Densities for a set of crystals of space group Cm

We calculated the densities of 14 crystals of space group Cm with PBEsol, using VASP, and collected the results in the table below. The mean atomic mass is not a calculated result. It follows directly from the formula. These results do not tell us which of the crystals can be made. Some of them exist only on paper.

| crystal | density (g/cm³) | mean atomic mass (u) |
|---|---|---|
| Hf4TeSe7 | 7.63 | 116.20 |
| Ta5NbAs2P4 | 10.99 | 105.95 |
| Zn2CdTe2Se | 5.72 | 96.22 |
| TaNbSbAs2P | 8.68 | 96.07 |
| GaIn4Sb3P2 | 5.39 | 95.62 |
| Ni3Sn2Sb2 | 8.77 | 93.86 |
| AlNiAg3 | 8.97 | 81.86 |
| WMoSi3Ge | 8.81 | 72.78 |
| Lu2NbAlO7 | 6.24 | 52.89 |
| Cu6SeS5 | 5.14 | 51.71 |
| B4SbAs3 | 5.52 | 48.72 |
| AlGa2InP3N | 4.31 | 48.52 |
| Al5In3N8 | 5.03 | 36.96 |
| Al3Ga2InN6 | 5.03 | 34.94 |

Crystals with a higher density tend to have a higher mean atomic mass as well, though not in every case. For WMoSi3Ge against Zn2CdTe2Se it works the other way: the higher density belongs to WMoSi3Ge (8.81 g/cm³ against 5.72 g/cm³), but the mean atomic mass of WMoSi3Ge is lower (72.78 u against 96.22 u). Although the atoms in Zn2CdTe2Se are heavier than those in WMoSi3Ge, Zn2CdTe2Se is less dense, because each atom occupies more volume: 27.91 Å³ compared with 13.72 Å³. We see this again when comparing AlNiAg3 with Hf4TeSe7. The density is 8.97 g/cm³ for AlNiAg3 and 7.63 g/cm³ for Hf4TeSe7, and the mean atomic mass is 81.86 u and 116.20 u respectively, so AlNiAg3 combines the higher density with the lower mean atomic mass of the two. Hf4TeSe7 is the less dense of the two even though its atoms are heavier. The reason is that they take up more room, with a volume per atom of 25.29 Å³ against 15.15 Å³ for AlNiAg3. The highest density in the table belongs to Ta5NbAs2P4 (10.99 g/cm³), and the lowest to AlGa2InP3N (4.31 g/cm³). If we take only the 4 crystals that contain indium, the mean density is 4.94 g/cm³. For the rest it is 7.65 g/cm³.